The following 6 point defects in crystals that contain aluminium are shown with distance to the site's neighbours and change in volume per atom. The calculations used SOGGA and were run in VASP.

```
crystal	crystal structure	defect	mean distance to neighbours (Å)	change in volume (%)
Ti4AlN3	P6_3/mmc	25% In	2.96	1.11
TiAl	P4/mmm	Zr-doped, cell of 32 atoms	2.87	1.22
AlPt3	Cu3Au type	Pb-doped, cell of 32 atoms	2.82	2.01
Al6CoRh2Ru3	Cmmm	Ir-doped, cell of 48 atoms	2.58	0.57
AlAg2BS4	I-4	In-doped, cell of 40 atoms	2.43	3.89
AlCuO2	P6_3/mmc	25% Pb	2.31	12.15
```

- Where the change in volume per atom is larger, the distance to the site's neighbours is mostly smaller.
- One exception is Zr-doped TiAl against Ir-doped Al6CoRh2Ru3. Zr-doped TiAl has the larger change in volume per atom (1.22 % against 0.57 %), but its distance to the site's neighbours is larger: 2.87 Å against 2.58 Å.
- The change in volume per atom is largest for AlCuO2 with 25% Pb (12.15 %) and smallest for Ir-doped Al6CoRh2Ru3 (0.57 %).